The table below holds mean nearest-neighbour distance, shear modulus, transverse speed of sound and density for 17 crystals of three elements. All values were calculated with MACE-MPA-0 using MACE.

| crystal | structure | mean nearest-neighbour distance (Å) | shear modulus (GPa) | transverse speed of sound (km/s) | density (g/cm³) |
|---|---|---|---|---|---|
| CaAg2O2 | C2/c | 2.135 | 10.9 | 1.466 | 5.1 |
| LaNbS4 | C2/c | 2.446 | 21.6 | 2.271 | 4.2 |
| PdPt3Se8 | R-3 | 2.566 | 29.1 | 1.785 | 9.1 |
| Hf2TeN2 | Immm | 2.280 | 39.7 | 2.099 | 9.0 |
| HfRuSi | half-Heusler | 2.611 | 46.8 | 2.240 | 9.3 |
| IrMoO5 | Amm2 | 1.911 | 49.4 | 2.775 | 6.4 |
| Hf6CO | P312 | 2.244 | 62.4 | 2.201 | 12.9 |
| AlNi3C | Pm-3m | 2.039 | 67.2 | 3.171 | 6.7 |
| Ni3IrSi4 | Pm | 2.319 | 74.2 | 3.083 | 7.8 |
| TaNbMo2 | Heusler | 2.801 | 75.2 | 2.566 | 11.4 |
| TaNb3C4 | P-6m2 | 2.124 | 75.6 | 3.072 | 8.0 |
| Ti7CoSi8 | Pm | 2.446 | 77.7 | 4.160 | 4.5 |
| MoTeO6 | P4mm | 1.876 | 89.6 | 4.382 | 4.7 |
| Ti2FePt3 | R-3m | 2.633 | 90.3 | 2.645 | 12.9 |
| Ti2FeRu | P4/mmm | 2.604 | 103.4 | 3.693 | 7.6 |
| ZrSi5N8 | R-3m | 1.859 | 180.0 | 6.451 | 4.3 |
| WMo3N4 | Fdd2 | 2.169 | 215.0 | 4.416 | 11.0 |

- In most rows a higher shear modulus goes with a higher transverse speed of sound.
- Ti2FePt3 vs AlNi3C: the shear modulus of Ti2FePt3 is higher (90.3 GPa vs 67.2 GPa), its transverse speed of sound lower (2.645 km/s vs 3.171 km/s). Contrary to the trend.
- The highest transverse speed of sound belongs to ZrSi5N8 (6.451 km/s) and the lowest to CaAg2O2 (1.466 km/s).